Calculations with LAK, performed in VASP, provide the maximum atomic spin moment and maximum gap near the Fermi level of the 9 point defects in crystals that contain zinc shown below. Structural relaxation preceded the calculations and was carried out with PBE.

| crystal | crystal structure | defect | max. spin moment of an atom (μB) | max. gap near the Fermi level (eV) |
|---|---|---|---|---|
| MgZnW2O8 | P2 | Ta-doped, cell of 24 atoms | 0.126 | 3.387 |
| MgZnSi2O6 | R3 | 25% Ga | 0.136 | 4.699 |
| ZnAl6SnN8 | Pm | C-doped, cell of 32 atoms | 0.169 | 3.042 |
| MgZnO2 | R3m | 25% Li, +0.8% biaxial strain in the (0001) plane | 0.275 | 2.413 |
| Ca4ZnO5 | I4/m | 8.33% Ga | 0.342 | 1.757 |
| ZnCO3 | R-3c | Sb-doped, cell of 40 atoms | 0.361 | 3.370 |
| MgZn2O3 | P3m1 | Zn vacancy (site 2 of 2), +0.75% biaxial strain in the (0001) plane, cell of 23 atoms | 0.429 | 1.859 |
| Mg2Zn3CdO6 | P3m1 | N-doped, cell of 36 atoms | 0.539 | 0.957 |
| Mg5ZnO6 | C2/m | 16.7% N | 0.560 | 2.401 |

At 0.560 μB, Mg5ZnO6 with 16.7% N has the largest maximum atomic spin moment in the table, and Ta-doped MgZnW2O8, at 0.126 μB, has the smallest. There is a general tendency for the maximum gap near the Fermi level to be smaller when the maximum atomic spin moment is larger. Against this tendency, the maximum gap near the Fermi level of Sb-doped ZnCO3 is larger than that of MgZnO2 with 25% Li, 3.370 eV as opposed to 2.413 eV, even though Sb-doped ZnCO3 has the larger maximum atomic spin moment of the two (0.361 μB as opposed to 0.275 μB).